The maximum atomic spin moment and density of states near the Fermi level of 10 crystals of space group P-3m1 were calculated with WC in FLEUR and are listed below. The crystal structures were relaxed beforehand with PBE.

| crystal | max. spin moment of an atom (μB) | DOS within 0.2 eV of the Fermi level (states/eV per atom) |
|---|---|---|
| FePt5 | 2.970 | 1.258 |
| Fe2Ni3 | 2.519 | 1.166 |
| FeCo5 | 2.421 | 1.109 |
| Co5Cu | 1.696 | 1.065 |
| TaRu3N4 | 0.000 | 0.827 |
| CoCu2 | 1.614 | 0.788 |
| CrFeAs2 | 2.466 | 0.649 |
| FeNi3Si2 | 0.903 | 0.577 |
| Al3Co2Ni | 0.430 | 0.546 |
| ScNiAu2O4 | 0.879 | 0.312 |

In most cases, the crystal with the higher density of states near the Fermi level also has the larger maximum atomic spin moment. This does not hold for TaRu3N4 and FeNi3Si2. The density of states near the Fermi level of TaRu3N4, 0.827 states/eV per atom, exceeds the 0.577 states/eV per atom of FeNi3Si2, but the maximum atomic spin moment of TaRu3N4 is smaller: 0.000 μB against 0.903 μB. Density of states near the Fermi level: maximum 1.258 states/eV per atom (FePt5), minimum 0.312 states/eV per atom (ScNiAu2O4).